Calculated mean nearest-neighbour distance, effective electron mass and effective hole mass of crystals that contain phosphorus

Below are 9 crystals that contain phosphorus with their mean nearest-neighbour distance, effective electron mass and effective hole mass. Every value comes from an r2SCAN+rVV10 calculation in VASP.

```
crystal               mean nearest-neighbour distance (Å)  electron mass (mₑ)  hole mass (mₑ)
In2AsP (P-4m2)                                     2.5778               0.040             0.1
LiCdP (half-Heusler)                               2.6309               0.106             0.2
InB5P3N3 (Amm2)                                    1.6428               0.173             0.2
GaB5P3N3 (Amm2)                                    1.6171               0.227             0.2
ScPbPI2 (P-6m2)                                    2.9478               0.895             1.1
GaInAsP (Pmm2)                                     2.4486               0.064             0.1
Ga4As3P (Pc)                                       2.3982               0.078             0.2
Al2B4P3N3 (Amm2)                                   1.6601               0.644             0.6
NbFeP (half-Heusler)                               2.3897               0.289             0.9
```

In this table, the mean nearest-neighbour distance and the effective electron mass show no clear relation. Not all of these crystals are necessarily accessible. Calculations like these cannot decide that, and some structures exist only on paper.